### Computed Poisson's ratio, lattice parameter a and transverse speed of sound of crystals of space group I4/m that contain tungsten

For 8 crystals of space group I4/m that contain tungsten, the Poisson's ratio, lattice parameter a and transverse speed of sound were calculated with PBEsol using the unnamed plane-wave code, and the results are collected in the table.

```
crystal   Poisson's ratio  a (Å)  transverse speed of sound (km/s)
Co4W                0.296  5.634                             3.162
Ba2CaWO6            0.341  5.880                             2.538
Cu4W                0.410  5.639                             1.796
Ni4W                0.319  5.667                             2.977
Ru4W                0.281  6.037                             3.494
Pt4W                0.321  6.212                             2.425
Pd4W                0.328  6.166                             2.619
Au4W                0.412  6.355                             1.409
```

A higher transverse speed of sound tended to go with a lower Poisson's ratio in this set. Ba2CaWO6 did not follow this tendency. Its transverse speed of sound was higher than that of Pt4W (2.538 km/s against 2.425 km/s), yet its Poisson's ratio was higher, at 0.341 against 0.321. The transverse speed of sound ranged from 1.409 km/s for Au4W to 3.494 km/s for Ru4W, so these two crystals had the lowest and the highest transverse speed of sound in the set.